Results for crystals that contain indium: band gap, maximum zone-centre phonon frequency without LO shift and volume per atom

We calculated band gap, maximum zone-centre phonon frequency without LO shift and volume per atom for 11 crystals that contain indium with r2SCAN in the unnamed plane-wave code, and the results are collected in the table below. The mean atomic mass column is worked out from the formula and is not an output of the calculations.

```json
[
  {"crystal": "In2Cu (I4/mcm)", "band gap (eV)": 0.000, "max. phonon at Γ, no LO shift (cm⁻¹)": 165.75, "mean atomic mass (u)": 97.7, "volume per atom (Å³)": 19.53},
  {"crystal": "Sc3InN4 (Pm-3m)", "band gap (eV)": 0.810, "max. phonon at Γ, no LO shift (cm⁻¹)": 546.23, "mean atomic mass (u)": 38.2, "volume per atom (Å³)": 11.72},
  {"crystal": "Y3In2N5 (Immm)", "band gap (eV)": 1.259, "max. phonon at Γ, no LO shift (cm⁻¹)": 586.57, "mean atomic mass (u)": 56.6, "volume per atom (Å³)": 13.92},
  {"crystal": "Al2GaInSb4 (P3m1)", "band gap (eV)": 0.285, "max. phonon at Γ, no LO shift (cm⁻¹)": 323.88, "mean atomic mass (u)": 90.7, "volume per atom (Å³)": 30.68},
  {"crystal": "In2SbAs (Pmn2_1)", "band gap (eV)": 0.000, "max. phonon at Γ, no LO shift (cm⁻¹)": 211.54, "mean atomic mass (u)": 106.6, "volume per atom (Å³)": 31.74},
  {"crystal": "AlGa2In2P5 (I-4m2)", "band gap (eV)": 1.797, "max. phonon at Γ, no LO shift (cm⁻¹)": 439.94, "mean atomic mass (u)": 55.1, "volume per atom (Å³)": 22.39},
  {"crystal": "AlGa2In2N5 (I-4m2)", "band gap (eV)": 1.227, "max. phonon at Γ, no LO shift (cm⁻¹)": 720.98, "mean atomic mass (u)": 46.6, "volume per atom (Å³)": 12.72},
  {"crystal": "InAlN2 (P-4m2)", "band gap (eV)": 1.537, "max. phonon at Γ, no LO shift (cm⁻¹)": 647.58, "mean atomic mass (u)": 42.5, "volume per atom (Å³)": 12.78},
  {"crystal": "ScIn2Cu3O6 (C2/m)", "band gap (eV)": 1.390, "max. phonon at Γ, no LO shift (cm⁻¹)": 677.62, "mean atomic mass (u)": 46.8, "volume per atom (Å³)": 13.39},
  {"crystal": "CuInS2 (P3m1)", "band gap (eV)": 0.000, "max. phonon at Γ, no LO shift (cm⁻¹)": 338.68, "mean atomic mass (u)": 60.6, "volume per atom (Å³)": 21.29},
  {"crystal": "GaIn4AsP4 (R3m)", "band gap (eV)": 0.503, "max. phonon at Γ, no LO shift (cm⁻¹)": 359.92, "mean atomic mass (u)": 72.8, "volume per atom (Å³)": 25.18}
]
```

Sorting by maximum zone-centre phonon frequency without LO shift mostly sorts by band gap as well: crystals with a higher maximum zone-centre phonon frequency without LO shift generally show a larger band gap. AlGa2In2N5 and AlGa2In2P5 are a case where it does not hold. AlGa2In2N5 has 720.98 cm⁻¹ for maximum zone-centre phonon frequency without LO shift and AlGa2In2P5 has 439.94 cm⁻¹, yet the band gap of AlGa2In2N5 is smaller, at 1.227 eV against 1.797 eV.